I ran PET-MAD-S 1.6+D3(BJ) calculations in UPET for 20 crystals that contain arsenic, and the table gives the resulting elastic constant C12 and minimum optical phonon frequency. I took the mean atomic mass directly from the formula, as it did not come out of the calculations.

| crystal | C12 (GPa) | min. optical phonon at Γ (cm⁻¹) | mean atomic mass (u) |
|---|---|---|---|
| TaRuAs (half-Heusler) | 161.2 | 188 | 118.98 |
| Al5AsN4 (I-4) | 98.8 | 212 | 26.59 |
| Y4As2S3 (P-6m2) | 60.8 | 28 | 66.85 |
| ZnCdAsBr (R3m) | 56.6 | 35 | 83.15 |
| SrSiAs2 (I-42d) | 50.0 | 65 | 66.39 |
| Al2BAsP2 (P3m1) | 49.9 | 86 | 33.61 |
| Al3As2P (P3m1) | 45.3 | 68 | 43.63 |
| In5As2P3 (R3m) | 44.9 | 34 | 81.69 |
| AlGaSbAs (R3m) | 38.1 | 58 | 73.35 |
| Ga4InAs5 (I-4) | 37.2 | 79 | 76.83 |
| TiAsCl (P3m1) | 29.3 | 166 | 52.75 |
| Al2InAs3 (I-4m2) | 27.8 | 67 | 65.59 |
| GaIn2As2P (P-4m2) | 27.4 | 42 | 80.03 |
| Al5As3P2 (I-4m2) | 26.8 | 79 | 42.16 |
| Ga3In2SbAs4 (I-4m2) | 25.9 | 34 | 86.03 |
| CuBiAsCl (P3m1) | 24.1 | 35 | 95.72 |
| LiAsBr4 (R-3m) | 23.4 | −67 | 66.91 |
| AsTeI (P3m1) | 17.0 | 68 | 109.81 |
| InAsS4 (I-4) | 8.8 | 81 | 53.00 |
| LiAsH6 (R-3) | −1.0 | 258 | 10.99 |

In this table the minimum optical phonon frequency and the elastic constant C12 showed no clear relation. The elastic constant C12 ranged from −1.0 GPa for LiAsH6 up to 161.2 GPa for TaRuAs. Any phonon frequency listed as negative was really an imaginary frequency, and that told us the structure was not stable in this form.